Computed band gap, density and mean nearest-neighbour distance of selected crystals of space group Amm2

For this report I calculated the band gap, density and mean nearest-neighbour distance of 8 crystals of space group Amm2, using WC in SIESTA, and the results are gathered in the table below.

```
crystal,band gap (eV),density (g/cm³),mean nearest-neighbour distance (Å)
TaNbV2O10,1.421,4.1,1.776
Ta3VO10,1.931,5.5,1.821
Ta3VS10,0.323,4.0,2.236
Ta3VSe10,0.225,5.1,2.362
Ti5NiSi2B,0.000,5.0,2.380
Ga4SbAs3,0.000,5.3,2.491
AlGa7Au4,0.000,9.5,2.636
AlGa7Ag4,0.000,6.8,2.642
```

For Ta3VO10 1.931 eV, Ta3VS10 0.323 eV, Ta3VSe10 0.225 eV, where one element moves down a group, each step gives a lower value of the band gap. In most cases a larger mean nearest-neighbour distance goes with a smaller band gap. One exception concerns Ta3VO10 and TaNbV2O10. The mean nearest-neighbour distance is larger for Ta3VO10 (1.821 Å) than for TaNbV2O10 (1.776 Å), while the band gap of Ta3VO10, at 1.931 eV, is larger than that of TaNbV2O10, at 1.421 eV. If the table is split into the 4 crystals that contain vanadium and the remainder, the mean band gap is 0.975 eV for the first group and 0.000 eV for the second.